## Volume per atom, minimum optical phonon frequency and maximum zone-centre phonon frequency without LO shift across a set of crystals that contain tin

Each row of the table is one of 15 crystals that contain tin, and the columns give the volume per atom, minimum optical phonon frequency and maximum zone-centre phonon frequency without LO shift. These numbers were not measured but calculated, with HSE06 in the unnamed plane-wave code.

\begin{tabular}{lrrrr}
\hline
crystal & structure & volume per atom (Å³) & min. optical phonon at Γ (cm⁻¹) & max. phonon at Γ, no LO shift (cm⁻¹) \\
\hline
PdSnCl6 & R-3 & 25.0 & -711 & 257.4 \\
In7Au4Sn & P-43m & 23.9 & 54 & 146.1 \\
AuPd2Sn & P4/mmm & 16.9 & 56 & 185.1 \\
Cd2Sn2AsP3 & C2 & 26.2 & 58 & 345.0 \\
NiAuSn & I4/mmm & 17.2 & 61 & 198.4 \\
Ag3Sn & Pmmn & 19.1 & 62 & 155.4 \\
CoAuSn4 & P4/mmm & 22.0 & 63 & 177.9 \\
Pt7Sn & Fm-3m & 15.7 & 65 & 189.7 \\
InNiSn & I4/mmm & 19.3 & 65 & 190.0 \\
AlCu2Sn3 & Fmm2 & 19.5 & 68 & 170.8 \\
Cd2SnO4 & Pbam & 12.7 & 77 & 624.1 \\
NiCuPd4Sn2 & Pmmm & 15.1 & 81 & 215.0 \\
Cu4PdSn & C2 & 14.1 & 82 & 221.3 \\
Cu3Sn & Pmmn & 14.4 & 89 & 205.8 \\
V6GeSn & Pm-3 & 14.0 & 120 & 285.0 \\
\hline
\end{tabular}

In this table, a higher minimum optical phonon frequency mostly comes with a smaller volume per atom. We should read this as a tendency, since not every pair of crystals follows it. One exception is given by CoAuSn4 and AuPd2Sn, with values of minimum optical phonon frequency of 63 cm⁻¹ and 56 cm⁻¹ and values of volume per atom of 22.0 Å³ and 16.9 Å³. Here the crystal with the higher minimum optical phonon frequency, CoAuSn4, has the larger volume per atom. Among these crystals, the volume per atom is largest for Cd2Sn2AsP3, where it reaches 26.2 Å³. It is smallest for Cd2SnO4, at 12.7 Å³. Some frequencies in the table are listed as negative. This is the usual way to show an imaginary frequency, and it means the structure in this form is not stable.